## Volume per atom, maximum zone-centre phonon frequency without LO shift, density and formation energy for a set of crystals that contain thorium

Below are 7 crystals that contain thorium with their volume per atom, maximum zone-centre phonon frequency without LO shift, density and formation energy, all calculated with LDA using the unnamed plane-wave code.

| crystal | volume per atom (Å³) | max. phonon at Γ, no LO shift (cm⁻¹) | density (g/cm³) | formation energy (eV/atom) |
|---|---|---|---|---|
| ThCu2 (P6/mmm) | 18.02 | 202.67 | 11.03 | −0.1709 |
| ThCd2 (P6/mmm) | 23.60 | 153.11 | 10.71 | −0.2162 |
| ThNi2 (P6/mmm) | 17.11 | 249.82 | 11.30 | −0.4103 |
| ThRh3 (Cu3Au type) | 16.48 | 184.43 | 13.62 | −0.6874 |
| ThAu2 (P6/mmm) | 21.46 | 150.24 | 16.15 | −0.7523 |
| ThPdSn (half-Heusler) | 24.67 | 142.84 | 10.26 | −0.8965 |
| ThPt3 (Cu3Au type) | 17.92 | 151.34 | 18.94 | −1.0673 |

ThNi2 has the highest maximum zone-centre phonon frequency without LO shift in the table, 249.82 cm⁻¹. ThPdSn has the lowest maximum zone-centre phonon frequency without LO shift, 142.84 cm⁻¹. As a tendency, the formation energy is higher where the maximum zone-centre phonon frequency without LO shift is higher. Compare ThNi2 and ThCu2: ThNi2 has the higher maximum zone-centre phonon frequency without LO shift (249.82 cm⁻¹, 202.67 cm⁻¹), but the lower formation energy (−0.4103 eV/atom, −0.1709 eV/atom). A near-equal maximum zone-centre phonon frequency without LO shift (153.11 cm⁻¹ against 151.34 cm⁻¹) does not give ThCd2 and ThPt3 a similar formation energy. It is −0.2162 eV/atom for ThCd2 and −1.0673 eV/atom for ThPt3.